For a first look at point defects in crystals that contain germanium, the table shows the maximum atomic spin moment, distance to the site's neighbours and gap between filled and empty levels of 6 of them, as calculated with PBEsol in VASP 6.6.1.

| crystal | crystal structure | defect | max. spin moment of an atom (μB) | mean distance to neighbours (Å) | gap between filled and empty levels (eV) |
|---|---|---|---|---|---|
| Si2GeO6 | C2 | 12.5% B | 0.209 | 1.4682 | 0.117 |
| Si4GeSnN8 | P1 | B-doped, cell of 28 atoms | 0.098 | 1.6582 | 0.000 |
| GeO2 | P4_12_12 | 25% Ga | 0.188 | 1.8346 | 0.000 |
| Ge3Sn3N8 | Pm | 6.25% C | 0.356 | 2.0275 | 0.307 |
| Ge2SiN4 | I-42d | In-doped, cell of 28 atoms | 0.106 | 2.0770 | 0.000 |
| In2SiGeO7 | Cm | 16.7% Mg | 0.248 | 2.1088 | 0.133 |

There is a tendency here: a larger gap between filled and empty levels usually goes along with a larger maximum atomic spin moment.